The table below lists the maximum shift of a host atom, defect formation energy and outward shift of the neighbours of 16 point defects in crystals that contain gallium, all calculated with PBEsol in VASP 6.6.1.

```
crystal     crystal structure                                                                                         defect  max. shift of a host atom (Å)  defect formation energy (eV)  mean outward shift of neighbours (Å)
GaAlN2                   P3m1  N vacancy (next to 1 Al and 3 Ga), +0.5% biaxial strain in the (0001) plane, cell of 35 atoms                           0.09                           4.4                                 −0.06
Al5GaP6                    Pm                                                      P vacancy (site 6 of 6), cell of 23 atoms                           0.42                           3.9                                 −0.16
Sc2GaInO6               P-3m1                                                            Ga-on-Sc antisite, cell of 30 atoms                           0.11                           3.6                                 −0.08
Al3GaO6                    R3                                              Ga-on-Al antisite (site 2 of 3), cell of 40 atoms                           0.06                           3.1                                  0.05
AlGa2As3                P-4m2                                                     As vacancy (site 3 of 3), cell of 23 atoms                           1.01                           2.8                                 −0.17
GaAlP2                    R3m                                             P vacancy (next to 3 Ga and 1 P), cell of 27 atoms                           0.49                           2.4                                 −0.13
GaIn5As2P4                 Cm                                                      P vacancy (site 2 of 4), cell of 23 atoms                           0.50                           2.1                                 −0.19
Be2AlGaIr4               R-3m                                     Ir vacancy (next to 1 Al, 4 Be and 3 Ga), cell of 31 atoms                           0.15                           2.0                                 −0.04
GaIn2SbAs2               P3m1                                                     In vacancy (site 4 of 4), cell of 35 atoms                           0.62                           1.4                                 −0.54
KGa3                    I-4m2                                                     K vacancy (16-fold site), cell of 23 atoms                           0.32                           0.9                                 −0.07
AlGaSbP                  P3m1                                                             Sb-on-P antisite, cell of 36 atoms                           0.24                           0.4                                  0.20
Ga7SbAs5P                 R3m                                               P-on-As antisite (site 3 of 5), cell of 42 atoms                           0.07                          −0.1                                 −0.07
Ga3InSb4                P-4m2                                                            Ga-on-In antisite, cell of 32 atoms                           0.13                          −0.1                                 −0.13
Al2GaAsP2                Imm2                                                            Al-on-Ga antisite, cell of 30 atoms                           0.01                          −0.3                                  0.00
Al3GaIn2N6                 Cm                                              Ga-on-In antisite (site 1 of 2), cell of 36 atoms                           0.16                          −1.4                                 −0.15
Al2GaInN4                  Pm                                                            Al-on-In antisite, cell of 32 atoms                           0.21                          −3.2                                 −0.20
```

On the whole, the outward shift of the neighbours is smaller in crystals whose maximum shift of a host atom is larger, although not in every case. The tendency breaks down for the Sb-on-P antisite in AlGaSbP and the P-on-As antisite in Ga7SbAs5P: the Sb-on-P antisite in AlGaSbP has the larger maximum shift of a host atom of the two (0.24 Å against 0.07 Å), yet its outward shift of the neighbours (0.20 Å) is larger than that of the P-on-As antisite in Ga7SbAs5P (−0.07 Å). The maximum shift of a host atom spans a range from 0.01 Å for the Al-on-Ga antisite in Al2GaAsP2 to 1.01 Å for the As vacancy in AlGa2As3.

The defects are neutral, and their energies refer to atoms exchanged with the pure elements.